Calculated substitution energy and distance to the site's neighbours for point defects in crystals that contain silicon

For 8 point defects in crystals that contain silicon, the substitution energy and distance to the site's neighbours were computed at the PET-OMAD-S level in UPET and are listed here.

| crystal | crystal structure | defect | substitution energy (eV) | mean distance to neighbours (Å) |
|---|---|---|---|---|
| Si4GeC3 | P-43m | B-doped, cell of 32 atoms | −2.050 | 1.92 |
| Ti8Si7Ge | C2/m | Ga-doped, cell of 32 atoms | 0.180 | 2.75 |
| Si4Ge2SnC3 | R3m | Ga-doped, cell of 30 atoms | 0.250 | 1.98 |
| Si3Ge | C2/m | Al-doped, cell of 32 atoms | 0.457 | 2.43 |
| TiTaSi2 | P-6m2 | Al-doped, cell of 36 atoms | 0.464 | 2.79 |
| SiC | zinc blende | Ge-doped, cell of 32 atoms | 1.370 | 1.95 |
| CoNi3Si8 | I4/mmm | Sn-doped, cell of 24 atoms | 1.398 | 2.45 |
| HfSiC2 | R3m | Ga-doped, cell of 48 atoms | 1.442 | 2.11 |

We found no clear connection between the distance to the site's neighbours and the substitution energy of these crystals. With almost equal distances to the site's neighbours (1.92 Å and 1.95 Å), B-doped Si4GeC3 and Ge-doped SiC still came out with clearly different substitution energies, −2.050 eV and 1.370 eV. Taking only the 4 crystals that contain carbon gave a mean distance to the site's neighbours of 1.99 Å. The other crystals averaged 2.60 Å. All defects were treated as neutral. Their energies refer to atoms exchanged with the pure elements.